For 12 crystals that contain lead, formation energy, maximum zone-centre phonon frequency without LO shift and volume per atom were computed at the SevenNet-0 level with SevenNet, as listed below.

| crystal | structure | formation energy (eV/atom) | max. phonon at Γ, no LO shift (cm⁻¹) | volume per atom (Å³) |
|---|---|---|---|---|
| ZrHfPb2O6 | Fm-3m | -2.50 | 806.25 | 14.631 |
| CaZr2PbO6 | P4mm | -2.81 | 767.88 | 15.014 |
| SrHf2PbO6 | Amm2 | -3.02 | 763.39 | 14.184 |
| ScTaPb2O6 | P4/mmm | -2.36 | 734.89 | 13.810 |
| CeGa2PbO6 | R32 | -2.06 | 643.77 | 12.117 |
| SrCaPb2O6 | P4/mmm | -1.57 | 640.54 | 15.509 |
| K2PbO3 | Cmcm | -1.27 | 569.49 | 19.754 |
| PbZrO3 | Amm2 | -2.46 | 517.70 | 15.235 |
| BaRu2PbO6 | P4/mmm | -1.35 | 481.29 | 13.124 |
| ZrPbS2F2 | P4mm | -1.88 | 343.83 | 17.449 |
| CdPb5S6 | C2/m | -0.53 | 244.78 | 26.093 |
| Pb6SeS5 | P2/m | -0.55 | 224.31 | 27.607 |

ZrHfPb2O6 has the highest maximum zone-centre phonon frequency without LO shift in the table, 806.25 cm⁻¹, and Pb6SeS5 the lowest, 224.31 cm⁻¹. Crystals with a higher formation energy mostly have a lower maximum zone-centre phonon frequency without LO shift. Counterexample: K2PbO3, formation energy -1.27 eV/atom, maximum zone-centre phonon frequency without LO shift 569.49 cm⁻¹, against ZrPbS2F2, formation energy -1.88 eV/atom, maximum zone-centre phonon frequency without LO shift 343.83 cm⁻¹. The formation energy is higher for K2PbO3, the maximum zone-centre phonon frequency without LO shift higher. 3 entries contain sulfur. Their maximum zone-centre phonon frequency without LO shift averages 270.97 cm⁻¹, compared with 658.36 cm⁻¹ for the others. The formation energy barely differs between ZrHfPb2O6 (-2.50 eV/atom) and PbZrO3 (-2.46 eV/atom). The maximum zone-centre phonon frequency without LO shift does: 806.25 cm⁻¹ against 517.70 cm⁻¹.